# Calculated shear modulus and Poisson's ratio for crystals of space group P-3m1

This table covers 14 crystals of space group P-3m1 and gives shear modulus and Poisson's ratio for each. The values come from PET-OMat-S calculations run in UPET 0.3.1.

| crystal | shear modulus (GPa) | Poisson's ratio |
|---|---|---|
| Sr2MgS3 | 29.47 | 0.27 |
| Sc5FeN6 | 142.89 | 0.21 |
| ZrWMo2N4 | 203.05 | 0.23 |
| Lu2YCd3 | 29.02 | 0.29 |
| Zr2Nb4C3 | 63.30 | 0.34 |
| La3ZnTl2 | 11.72 | 0.37 |
| AlAgTe2 | 6.51 | 0.44 |
| MgMnTe2 | 20.18 | 0.31 |
| Hf3TiNb2N6 | 128.88 | 0.29 |
| Ga2PbH2 | 9.93 | 0.39 |
| HfRuN2 | 82.42 | 0.34 |
| Ti2VFe3 | 73.26 | 0.33 |
| FeCo2Si6 | 68.89 | 0.29 |
| Hf2VO6 | 114.54 | 0.30 |

Sort the rows by Poisson's ratio, and the shear modulus mostly falls. Compare HfRuN2 with Lu2YCd3. The Poisson's ratio is 0.34 for HfRuN2 and 0.29 for Lu2YCd3. The shear modulus is 82.42 GPa and 29.02 GPa. So HfRuN2 has the higher Poisson's ratio and yet the higher shear modulus.

Hf2VO6 and Sr2MgS3 are another exception. Hf2VO6 has the higher Poisson's ratio, 0.30 against 0.27. Yet its shear modulus is higher, 114.54 GPa against 29.47 GPa. AlAgTe2 has the highest Poisson's ratio in the table, 0.44. Sc5FeN6 has the lowest Poisson's ratio, 0.21.